Crystals of three elements: elastic constant C13, elastic constant C12 and transverse speed of sound

Calculations with SevenNet-0 in SevenNet 0.13.0 give the elastic constant C13, elastic constant C12 and transverse speed of sound of the 12 crystals of three elements shown in the table.

| crystal | structure | C13 (GPa) | C12 (GPa) | transverse speed of sound (km/s) |
|---|---|---|---|---|
| HfMo3N4 | P-3m1 | 279 | 245 | 3.413 |
| Zr3HfN4 | P4/mmm | 167 | 242 | 3.391 |
| Nb3RuO8 | R-3 | 159 | 199 | 3.179 |
| V6CN2 | P312 | 197 | 182 | 3.492 |
| Ti4TeO3 | P-6m2 | 135 | 160 | 2.086 |
| HfRhSi | P-62m | 164 | 148 | 2.005 |
| BaHfO2 | R3m | 38 | 98 | 1.732 |
| MoSiC2 | P-4m2 | 165 | 98 | 2.631 |
| CuAg2Sn | P3m1 | 69 | 74 | 1.193 |
| CdSiAs2 | I-42d | 49 | 53 | 1.902 |
| AlAuTe2 | P3m1 | 37 | 38 | 1.181 |
| In2SbAs | P-4m2 | 33 | 29 | 1.564 |

Of all entries, V6CN2 has the highest transverse speed of sound (3.492 km/s) and AlAuTe2 the lowest (1.181 km/s). The transverse speed of sound and the elastic constant C13 tend to rise together: where the transverse speed of sound is higher, the elastic constant C13 is usually higher too. Compare BaHfO2 and CuAg2Sn: the transverse speed of sound is 1.732 km/s for BaHfO2 and 1.193 km/s for CuAg2Sn, so BaHfO2 has the higher transverse speed of sound. Its elastic constant C13, however, is lower: 38 GPa against 69 GPa.